Here we collect calculated density, mean nearest-neighbour distance and formation energy for 16 crystals of two elements. The calculations used PET-MAD-S 1.6 and were run in UPET 0.3.1. Keep in mind that the mean atomic mass is taken from the formula and is not an outcome of the calculations.

| crystal | density (g/cm³) | mean nearest-neighbour distance (Å) | formation energy (eV/atom) | mean atomic mass (u) |
|---|---|---|---|---|
| Au3Pd (Fm-3m) | 16.87 | 2.81 | -0.035 | 174 |
| BiSb (rock salt) | 8.61 | 3.17 | 0.047 | 165 |
| BaSb2 (P6/mmm) | 5.74 | 3.26 | -0.817 | 127 |
| Hf6C5 (C2/m) | 12.55 | 2.23 | -1.081 | 103 |
| Zr3Ga2 (P4/mbm) | 6.86 | 2.72 | -0.623 | 83 |
| BaCl2 (Pnma) | 3.89 | 3.13 | -2.972 | 69 |
| YP (zinc blende) | 3.20 | 2.72 | -1.337 | 60 |
| ScGa (CsCl type) | 5.11 | 2.89 | -0.617 | 57 |
| InP3 (R-3m) | 4.23 | 2.32 | -0.131 | 52 |
| CuS (P6_3/mmc) | 4.73 | 2.19 | -0.299 | 48 |
| VS (Pnma) | 5.04 | 2.31 | -1.065 | 42 |
| Al2Cu (P4/mmm) | 4.10 | 2.49 | -0.030 | 39 |
| Li3In (Fm-3m) | 3.07 | 2.88 | -0.282 | 34 |
| CuF2 (P2_1/c) | 4.92 | 1.89 | -1.711 | 34 |
| Si3P4 (P31c) | 2.39 | 2.23 | -0.039 | 30 |
| Si3C (C2) | 2.70 | 1.92 | 0.448 | 24 |

The mean atomic mass and the density tend to go together in this table: a higher mean atomic mass usually comes with a higher density. Compare BaCl2 with VS. Although BaCl2 has the higher mean atomic mass (69 u versus 42 u), its density of 3.89 g/cm³ is lower than the 5.04 g/cm³ of VS. Density is mean atomic mass over volume per atom. For BaCl2 the mean atomic mass is higher than for VS, but the volume per atom is larger too, 29.65 Å³ against 13.66 Å³, and this is what makes BaCl2 the less dense crystal.